This table lists the mean nearest-neighbour distance and density of 6 crystals that contain tellurium, which I calculated with PBE in Quantum ESPRESSO. The mean atomic mass follows from the chemical formula alone, so it is not a computed result.

| crystal | structure | mean atomic mass (u) | mean nearest-neighbour distance (Å) | density (g/cm³) |
|---|---|---|---|---|
| Y2BeAs2Te | P-6m2 | 77.38 | 2.52 | 4.31 |
| SrGeTeS6 | P-31m | 53.36 | 2.54 | 3.46 |
| GaInTeSe | Fmmm | 97.78 | 2.73 | 5.55 |
| Sc2Te2Se | P-6m2 | 84.82 | 2.80 | 4.57 |
| AgInTe2 | I-42d | 119.47 | 2.82 | 5.69 |
| AsTe | zinc blende | 101.26 | 2.87 | 4.60 |

Most crystals with a larger mean nearest-neighbour distance also come out with a higher mean atomic mass. This does not hold for SrGeTeS6 and Y2BeAs2Te: SrGeTeS6 has the larger mean nearest-neighbour distance of the two, 2.54 Å against 2.52 Å, and still the lower mean atomic mass, 53.36 u against 77.38 u. In this table AsTe reaches the largest mean nearest-neighbour distance, 2.87 Å, while Y2BeAs2Te has the smallest mean nearest-neighbour distance, 2.52 Å.